## Computed shear modulus and elastic constant C44 in crystals that contain titanium

For 10 crystals that contain titanium I calculated the shear modulus and elastic constant C44 with SevenNet-0, using SevenNet 0.13.0. The results are in the table.

| crystal | structure | shear modulus (GPa) | C44 (GPa) |
|---|---|---|---|
| ZrTi2NbN4 | P4/mmm | 114.8 | 70 |
| SrCaTi2O6 | P4/mmm | 97.0 | 91 |
| LaTiAl2O6 | P4/mmm | 89.9 | 74 |
| Ti2InN3 | P-3m1 | 89.2 | 108 |
| MgTiO3 | R32 | 70.3 | 69 |
| Ca6TiO8 | Fm-3m | 61.6 | 64 |
| TiCo6Mo | P4/mmm | 54.1 | 80 |
| TiTaW2 | P4/mmm | 36.8 | 31 |
| Ti3Pt3Si2Ge | P-6 | 30.8 | 25 |
| TiPtGe | half-Heusler | 21.7 | 27 |

In terms of shear modulus, ZrTi2NbN4 was at the top with 114.8 GPa and TiPtGe at the bottom with 21.7 GPa. Crystals with a higher elastic constant C44 mostly had a higher shear modulus as well.

Ti2InN3 and ZrTi2NbN4 did not fit this. The elastic constant C44 of Ti2InN3 was higher (108 GPa against 70 GPa), but its shear modulus was lower, 89.2 GPa against 114.8 GPa. ZrTi2NbN4 and MgTiO3 had nearly the same elastic constant C44 (70 GPa and 69 GPa) but clearly different shear modulus: 114.8 GPa against 70.3 GPa.